# Density of states near the Fermi level, volume per atom, formation energy and density computed for crystals of three elements

The table lists density of states near the Fermi level, volume per atom, formation energy and density for 12 crystals of three elements, calculated with BLYP in VASP.

| crystal | DOS within 0.2 eV of the Fermi level (states/eV per atom) | volume per atom (Å³) | formation energy (eV/atom) | density (g/cm³) |
|---|---|---|---|---|
| Al2PN (R-3m) | 0.19 | 12.53 | −0.434 | 3.28 |
| ZrTiSi (P-62m) | 0.81 | 18.32 | −0.653 | 5.05 |
| Zr2TiSi2 (P4/mbm) | 1.06 | 18.43 | −0.674 | 5.16 |
| Al4CoNi3 (R3) | 0.65 | 12.75 | −0.594 | 5.58 |
| NiSnN2 (P3m1) | 0.65 | 13.86 | 0.528 | 6.15 |
| Ti2NbN3 (P-3m1) | 0.49 | 10.37 | −1.432 | 6.16 |
| Nb2AlN (R-3m) | 0.72 | 14.80 | −0.576 | 6.36 |
| HfTiSi (P-62m) | 0.66 | 17.87 | −0.598 | 7.88 |
| Hf2AlN (R-3m) | 0.36 | 16.41 | −0.996 | 10.07 |
| Hf3NbN4 (Pmmm) | 0.35 | 11.95 | −1.487 | 11.89 |
| HfTa3C4 (P4/mmm) | 0.33 | 11.92 | −0.764 | 13.39 |
| HfW2N (Cmmm) | 0.72 | 15.30 | −0.309 | 15.20 |

As a rule, the entries with higher densities of states near the Fermi level also show larger volumes per atom. Counterexample: Ti2NbN3, density of states near the Fermi level 0.49 states/eV per atom, volume per atom 10.37 Å³, against Al2PN, density of states near the Fermi level 0.19 states/eV per atom, volume per atom 12.53 Å³. The density of states near the Fermi level is higher for Ti2NbN3, the volume per atom smaller. The density of states near the Fermi level barely differs between Al4CoNi3 (0.65 states/eV per atom) and HfTiSi (0.66 states/eV per atom). The volume per atom does: 12.75 Å³ against 17.87 Å³.